### Degree of spin polarisation near the Fermi level, maximum atomic spin moment and density of states near the Fermi level of crystals that contain manganese

The degree of spin polarisation near the Fermi level, maximum atomic spin moment and density of states near the Fermi level of 10 crystals that contain manganese were calculated with RPBE in SIESTA, and the results are collected in the following table. We start from structures that had already been relaxed with PBEsol. Note that the column for the mean atomic mass comes from the formula alone and not from the calculations.

| crystal | degree of spin polarisation (%) | max. spin moment of an atom (μB) | mean atomic mass (u) | DOS within 0.2 eV of the Fermi level (states/eV per atom) |
|---|---|---|---|---|
| MnCr3Se4 (P2/m) | 19.1 | 3.7 | 65.85 | 0.8 |
| Mn2FeSn (Ama2) | 21.0 | 1.9 | 71.11 | 0.8 |
| Mn2Sb (P4/nmm) | 28.9 | 3.1 | 77.21 | 0.8 |
| MnFe3Co4 (Cm) | 32.1 | 2.8 | 57.28 | 0.8 |
| TaMn (Cmmm) | 36.1 | 0.7 | 117.94 | 0.9 |
| Mn2FeNi3 (Pmmm) | 38.7 | 3.3 | 56.97 | 0.8 |
| Mn2Fe3 (Fmmm) | 54.6 | 2.1 | 55.48 | 1.2 |
| MnIr3 (P6_3/mmc) | 58.5 | 2.2 | 157.90 | 1.0 |
| MnNi (CsCl type) | 64.8 | 3.5 | 56.82 | 0.7 |
| MnSbO3 (R3m) | 100.0 | 3.7 | 44.94 | 0.1 |

The density of states near the Fermi level ranges from 0.1 states/eV per atom for MnSbO3 up to 1.2 states/eV per atom for Mn2Fe3. The density of states near the Fermi level and the maximum atomic spin moment tend to move in opposite directions: where the density of states near the Fermi level is higher, the maximum atomic spin moment is usually smaller. A case that runs against it is Mn2Fe3, whose density of states near the Fermi level of 1.2 states/eV per atom exceeds the 0.9 states/eV per atom of TaMn, while its maximum atomic spin moment of 2.1 μB is larger than the value for TaMn, 0.7 μB.